**Table of band gap, effective hole mass and effective electron mass for crystals of three elements**

Below you will find 16 crystals of three elements, each with its band gap, effective hole mass and effective electron mass as calculated in GPAW 26.7.0 with GLLB-SC. Before these calculations, the structures were relaxed with PBEsol, which is a different method from the one used for the values here.

```
crystal   structure  band gap (eV)  hole mass (mₑ)  electron mass (mₑ)
CdPbSe2        R-3m           0.82             0.5               0.209
Cu2AuI3        P3m1           1.40             0.4               0.141
Zn3CdTe4         Cm           1.75             0.2               0.100
Zn3Te2Se      I-4m2           1.89             0.2               0.108
Al2HgTe4        I-4           1.91             0.3               0.287
Zn3CdSe4      P-43m           2.02             0.3               0.115
Mg2HgS3        P3m1           2.38             0.5               0.221
Be5CdSe6       P3m1           2.61             0.6               0.421
ZrSn3C4       P-43m           2.92             0.8               0.424
Al3InP4       P-43m           2.96             0.4               0.365
ScAuO2     P6_3/mmc           3.17             0.7               0.665
Sr2PCl         R-3m           3.23             1.0               0.504
TiGeO4       Pmn2_1           3.59             1.8               0.722
MgZn5S6        P3m1           3.95             0.6               0.214
Mg2TeSe          Cm           4.11             0.7               0.257
MgSiO3          R-3           9.82             2.6               0.441
```

MgSiO3 has the largest band gap in the table, at 9.82 eV. The smallest band gap belongs to CdPbSe2, at 0.82 eV. The band gap and the effective hole mass mostly move together in this table, with a larger band gap usually meaning a larger effective hole mass. An example that does not fit is Al2HgTe4, whose band gap of 1.91 eV is larger than the 0.82 eV of CdPbSe2, while its effective hole mass, at 0.3 mₑ, is smaller than the 0.5 mₑ of CdPbSe2. Likewise, MgZn5S6 has a larger band gap than ZrSn3C4 (3.95 eV and 2.92 eV), but the effective hole mass of MgZn5S6 is smaller than that of ZrSn3C4, with 0.6 mₑ against 0.8 mₑ. Averaged over the 3 crystals that contain oxygen, the band gap is 5.53 eV. For the remaining crystals the mean is 2.46 eV.